### Data for point defects in crystals that contain carbon: outward shift of the neighbours, defect formation energy and maximum shift of a host atom

The table below lists the outward shift of the neighbours, defect formation energy and maximum shift of a host atom of 12 point defects in crystals that contain carbon, as I calculated them with PET-OMAD-S in UPET 0.3.1.

| crystal | crystal structure | defect | mean outward shift of neighbours (Å) | defect formation energy (eV) | max. shift of a host atom (Å) |
|---|---|---|---|---|---|
| Hf2CN | P4/mmm | N-on-C antisite, cell of 32 atoms | 0.0 | -1.76 | 0.03 |
| TiTaNbC3 | I4mm | C vacancy (next to 1 Nb, 4 Ta and 1 Ti), cell of 29 atoms | 0.1 | 0.66 | 0.09 |
| Si5GeSnC | Cm | Si vacancy (site 4 of 5), cell of 31 atoms | -0.5 | 0.78 | 0.90 |
| Hf4Al2CN | P-3m1 | C-on-N antisite, cell of 32 atoms | 0.0 | 1.48 | 0.04 |
| Nb10Si6C | P-31m | Nb vacancy (site 2 of 3), cell of 33 atoms | -0.1 | 1.79 | 0.12 |
| Si4GeSn2C5 | Cm | C vacancy (site 4 of 5), cell of 35 atoms | -0.2 | 1.92 | 0.95 |
| TaSi3C4 | P3m1 | Ta-on-Si antisite (site 1 of 3), cell of 32 atoms | 0.1 | 2.16 | 0.12 |
| Nb2CN | P-3m1 | N vacancy (site 2 of 2), cell of 47 atoms | 0.0 | 2.47 | 0.04 |
| SiC | P6_3mc | C-on-Si antisite (site 1 of 2), cell of 32 atoms | -0.2 | 3.26 | 0.21 |
| HfTi3CN3 | P4/mmm | Hf vacancy, cell of 31 atoms | 0.0 | 5.22 | 0.12 |
| TiTaNb2C4 | P2/m | Nb vacancy (site 1 of 2), cell of 31 atoms | 0.0 | 5.36 | 0.06 |
| ZrTiC2 | R-3m | Ti vacancy, cell of 27 atoms | 0.1 | 9.35 | 0.11 |

Sorting the crystals by defect formation energy does not bring their outward shift of the neighbours into any recognisable order. Of the crystals listed, the Ti vacancy in ZrTiC2 has the highest defect formation energy (9.35 eV) and the N-on-C antisite in Hf2CN the lowest defect formation energy (-1.76 eV).

I consider only neutral defects, with energies given for atoms exchanged with the pure elements.